**Net spin moment per atom and formation energy of crystals of space group P-1**

Each row of the table belongs to one of 10 crystals of space group P-1 and shows its net spin moment per atom and formation energy, as VASP 6.6.1 calculates them with PBE.

```
crystal      net moment per atom (μB)  formation energy (eV/atom)
V2HgP4O14                       0.113                       −2.08
FeCuRh2F12                      0.438                       −1.69
FeCuPt2F12                      0.312                       −1.55
Hf3FeNi6                        0.057                       −0.43
Fe2OsSi2P10                     0.000                       −0.30
Ba3Mn4Bi8                       0.000                       −0.19
MnIn5Rh2                        0.425                       −0.15
Mn2Al6Mo3                       0.000                       −0.14
Al6Co2Mo3                       0.000                       −0.13
Cr3SnAs7                        0.000                        0.18
```

Crystals with a higher formation energy mostly have a smaller net spin moment per atom. The tendency does not hold for MnIn5Rh2 and Hf3FeNi6. Although MnIn5Rh2 has a higher formation energy (−0.15 eV/atom against −0.43 eV/atom), its net spin moment per atom is larger than that of Hf3FeNi6 (0.425 μB against 0.057 μB).